Calculations with PW91 in SIESTA 5.4.2 gave the density and mean nearest-neighbour distance listed here. The table holds 16 crystals with the rock-salt structure.

```
crystal	density (g/cm³)	mean nearest-neighbour distance (Å)
SnC	7.468	2.4404
TiSi	3.789	2.5531
LaO	7.427	2.5872
LuS	8.796	2.6936
ScAs	4.809	2.7455
PdSi	6.827	2.5384
LaN	6.724	2.6628
NaCl	2.096	2.8498
BaSe	4.858	3.3312
CdO	7.853	2.3856
ZrSi	5.014	2.7034
AgBr	6.242	2.9230
LiBr	3.405	2.7667
ZrAs	6.679	2.7436
NaI	3.584	3.2623
NaBr	3.090	3.0239
```

The mean nearest-neighbour distance ranges from 2.3856 Å for CdO to 3.3312 Å for BaSe. There is a tendency here. A larger mean nearest-neighbour distance mostly means a lower density. Compare ZrAs with TiSi. ZrAs has the larger mean nearest-neighbour distance: 2.7436 Å against 2.5531 Å. Its density is higher, though: 6.679 g/cm³ against 3.789 g/cm³. Compare LuS and ZrSi. The mean nearest-neighbour distance is almost equal (2.6936 Å, 2.7034 Å). The density is not (8.796 g/cm³, 5.014 g/cm³). Now a series with one element going down a group: NaCl 2.8498 Å, NaBr 3.0239 Å, NaI 3.2623 Å. The mean nearest-neighbour distance rises at each step.